**Crystals of three elements, with calculated mean nearest-neighbour distance, Debye temperature and elastic constant C44**

The table below lists the mean nearest-neighbour distance, Debye temperature and elastic constant C44 of 16 crystals of three elements, all calculated with Stillinger-Weber in LAMMPS.

```
crystal	structure	mean nearest-neighbour distance (Å)	elastic Debye temperature (K)	C44 (GPa)
Hg3TeSe2	P6_3mc	2.6585	152.8	15.29
Hg5Se4S	I-4m2	2.6069	172.2	23.86
Cd4HgTe5	P3m1	2.8029	177.2	16.92
Zn2HgTe3	P6_3mc	2.6623	178.5	15.01
Hg2SeS	R3m	2.5608	182.7	19.19
Hg6TeS5	P3m1	2.5536	183.4	19.48
Hg4SeS3	P-43m	2.5519	192.2	27.50
ZnCdTe2	P3m1	2.6805	199.0	16.62
ZnHg4S5	I-4m2	2.4824	203.5	21.62
Cd2TeSe	P3m1	2.6679	216.3	22.52
Cd2HgSe3	P3m1	2.6217	220.2	24.11
ZnHg2S3	P3m1	2.4326	236.9	23.48
Cd5TeS4	R3m	2.5471	288.3	32.24
Cd3HgS4	P-43m	2.5284	291.7	42.00
ZnCd2S3	I-4m2	2.4417	321.3	34.31
Zn4SeS3	P-43m	2.3736	327.2	36.80
```

The elastic constant C44 is highest for Cd3HgS4 and lowest for Zn2HgTe3, with values of 42.00 GPa and 15.01 GPa respectively. In general, the elastic constant C44 rises with the Debye temperature, though not in every case. ZnCdTe2 and Hg5Se4S run counter to this tendency. ZnCdTe2 has the higher Debye temperature of the two, 199.0 K against 172.2 K, but a lower elastic constant C44, 16.62 GPa against 23.86 GPa. The 10 crystals that contain sulfur have a mean elastic constant C44 of 28.05 GPa, compared with 18.41 GPa for the others.